# Ionisation energy, minimum direct gap and electron affinity for films that contain mercury

For 10 films that contain mercury, ionisation energy, minimum direct gap and electron affinity were calculated with r2SCAN, using VASP. All geometries come from an earlier relaxation with PBE.

| crystal | crystal structure | film | ionisation energy (eV) | minimum direct gap (eV) | electron affinity (eV) |
|---|---|---|---|---|---|
| HgCdSe2(11-20) | P3m1 | 6.6 Å | 5.953 | 1.627 | 4.33 |
| MgZn2HgO4(11-20) | P3m1 | 6.7 Å | 5.934 | 1.267 | 4.67 |
| Cd2HgSeS2(11-20) | P3m1 | 6.4 Å | 5.921 | 1.635 | 4.29 |
| Hg3TeSe2(110) | – | 7 Å, Se at the surface | 5.584 | 0.660 | 4.92 |
| Hg2TeSe(11-20) | P3m1 | 9.1 Å | 5.519 | 0.952 | 4.57 |
| HgSe(110) | zinc blende | 19.9 Å | 5.509 | 0.156 | 5.35 |
| Cd3Hg2Te4Se(100) | I-4m2 | 4.6 Å | 5.474 | 1.743 | 3.73 |
| Zn2Hg3Te4Se(010) | Cm | 6.7 Å | 5.363 | 1.283 | 4.08 |
| HgTe(110) | zinc blende | 11.8 Å | 5.119 | 0.555 | 4.56 |
| Na2HgO2(110) | I4/mmm | 9.8 Å | 5.052 | 2.264 | 2.82 |

The largest minimum direct gap belongs to Na2HgO2(110) (2.264 eV), the smallest to HgSe(110) (0.156 eV). A smaller electron affinity is mostly found in crystals whose minimum direct gap is larger. An exception: MgZn2HgO4(11-20) has a larger minimum direct gap than HgTe(110) (1.267 eV against 0.555 eV), while its electron affinity is larger (4.67 eV against 4.56 eV). Split by whether they contain cadmium, the crystals give mean minimum direct gap values of 1.668 eV (3 crystals) and 1.020 eV (the rest).